The table below lists the volume per atom and maximum zone-centre phonon frequency without LO shift of 18 crystals that contain niobium, all calculated with SevenNet-l3i5 in SevenNet.

<table>
<tr><th>crystal</th><th>structure</th><th>volume per atom (Å³)</th><th>max. phonon at Γ, no LO shift (cm⁻¹)</th></tr>
<tr><td>NbSb2PO10</td><td>Pm</td><td>14.5</td><td>953.8</td></tr>
<tr><td>Ca2NbBiO6</td><td>Pmm2</td><td>17.2</td><td>795.6</td></tr>
<tr><td>Hf3NbO8</td><td>I-42m</td><td>11.4</td><td>678.2</td></tr>
<tr><td>K2Nb2Se3O3</td><td>R3m</td><td>20.0</td><td>411.8</td></tr>
<tr><td>NbBiO4</td><td>P-4m2</td><td>12.7</td><td>572.9</td></tr>
<tr><td>NbCu</td><td>CsCl type</td><td>15.3</td><td>149.8</td></tr>
<tr><td>LiZrNbAu</td><td>Pmm2</td><td>18.3</td><td>424.5</td></tr>
<tr><td>ZrNb2Pb3O9</td><td>Pmm2</td><td>14.4</td><td>572.8</td></tr>
<tr><td>NbAlO4</td><td>P2_1</td><td>10.2</td><td>783.5</td></tr>
<tr><td>HfTi2NbO8</td><td>Cmmm</td><td>11.6</td><td>677.0</td></tr>
<tr><td>BaZrNbSnO6</td><td>F-43m</td><td>14.6</td><td>744.9</td></tr>
<tr><td>Ba3ZrNb2O9</td><td>P4/mmm</td><td>14.7</td><td>518.5</td></tr>
<tr><td>HfNb2Mo2N5</td><td>I4mm</td><td>10.9</td><td>611.2</td></tr>
<tr><td>Ca3Nb2SnO9</td><td>P-3m1</td><td>15.1</td><td>783.0</td></tr>
<tr><td>NbAlCo2</td><td>P4/mmm</td><td>13.0</td><td>297.5</td></tr>
<tr><td>ZrNbO4</td><td>P2_12_12</td><td>12.6</td><td>583.5</td></tr>
<tr><td>HfNbPb2O6</td><td>R3m</td><td>14.3</td><td>710.7</td></tr>
<tr><td>TaNb2VO10</td><td>P4mm</td><td>18.6</td><td>972.6</td></tr>
</table>

Knowing the volume per atom of a crystal here tells us little about its maximum zone-centre phonon frequency without LO shift. On average, the volume per atom comes to 12.1 Å³ for the 4 crystals that contain hafnium and to 15.1 Å³ for the rest.